**Calculated volume per atom, band gap and formation energy of crystals that contain lithium**

The volume per atom, band gap and formation energy of 8 crystals that contain lithium were computed with PBEsol. VASP 6.6.1 was used for all runs, and the table shows the results.

\begin{tabular}{lrrr}
\hline
crystal & volume per atom (Å³) & band gap (eV) & formation energy (eV/atom) \\
\hline
Li2AgHF2 (P-3m1) & 9.93 & 0.0 & -1.4171 \\
LiVO2 (P4/mmm) & 8.07 & 0.0 & -2.2512 \\
KLiTaNbS6 (R3) & 20.73 & 0.5 & -0.9601 \\
Li3AlGa2S5O (Cm) & 14.99 & 1.6 & -1.1825 \\
Cs4NaLiGa2Cl12 (R3m) & 26.92 & 3.2 & -1.7023 \\
Li3Sb (P6\_3/mmc) & 19.27 & 0.4 & -0.6386 \\
Li2Pd7Pt7 (C2) & 14.34 & 0.0 & -0.2217 \\
Li4Si2PN3 (Amm2) & 16.20 & 0.5 & -0.2791 \\
\hline
\end{tabular}

Of all crystals in the table, Cs4NaLiGa2Cl12 has the largest volume per atom and LiVO2 the smallest. The band gap and the volume per atom tend to rise together. A larger band gap usually comes with a larger volume per atom. An exception to the trend: Li3AlGa2S5O has a larger band gap than Li3Sb (1.6 eV against 0.4 eV), but a smaller volume per atom (14.99 Å³ against 19.27 Å³).